# Calculated work function, surface energy and density of states near the Fermi level for films that contain nickel

For 13 films that contain nickel, we calculated the work function, surface energy and density of states near the Fermi level with PBE, running VASP 6.6.1. Here is what came out.

| crystal | crystal structure | film | work function (eV) | surface energy (J/m²) | DOS within 0.2 eV of the Fermi level (states/eV per atom) |
|---|---|---|---|---|---|
| NiMo(001) | P4/nmm | 10.9 Å | 4.2 | 3.481 | 1.58 |
| NiRu5(100) | Pmn2_1 | 5.4 Å | 4.5 | 3.030 | 1.62 |
| Ti3Co2NiSi3(110) | Amm2 | 5.2 Å | 4.1 | 2.529 | 0.99 |
| Fe2CoNi(100) | Imm2 | 6.2 Å | 4.2 | 2.142 | 0.93 |
| ZrNi(001) | Cmcm | 6.0 Å | 3.8 | 1.893 | 1.11 |
| NiPdSi(10-10) | P-62m | 10.7 Å | 4.7 | 1.695 | 0.35 |
| CoNiSi(110) | half-Heusler | 9.5 Å | 4.7 | 1.650 | 1.41 |
| Ni2Si(110) | antifluorite | 9.4 Å | 4.9 | 1.538 | 0.52 |
| CoNiSi4(101) | P4/mmm | 9.3 Å | 5.0 | 1.271 | 0.23 |
| NiRuSi4(100) | C2/m | 18.8 Å | 5.0 | 1.184 | 0.34 |
| AlNi2As(010) | Pmc2_1 | 11.4 Å | 4.7 | 1.036 | 0.51 |
| MgNi2Sn(110) | Heusler | 4.4 Å | 3.8 | 0.938 | 0.61 |
| NiPdTeSe(11-20) | P3m1 | 7.9 Å | 4.8 | 0.397 | 0.61 |

Where the surface energy is higher, the density of states near the Fermi level is usually higher too. CoNiSi4(101) and NiPdTeSe(11-20) go against this. The surface energy of CoNiSi4(101) is higher (1.271 J/m² versus 0.397 J/m²), but its density of states near the Fermi level, 0.23 states/eV per atom, is lower than the 0.61 states/eV per atom of NiPdTeSe(11-20). A further exception is NiPdSi(10-10) compared with MgNi2Sn(110). Although the surface energy of NiPdSi(10-10) is higher (1.695 J/m² versus 0.938 J/m²), its density of states near the Fermi level is lower (0.35 states/eV per atom versus 0.61 states/eV per atom). The surface energy is highest for NiMo(001) and lowest for NiPdTeSe(11-20), with values of 3.481 J/m² and 0.397 J/m².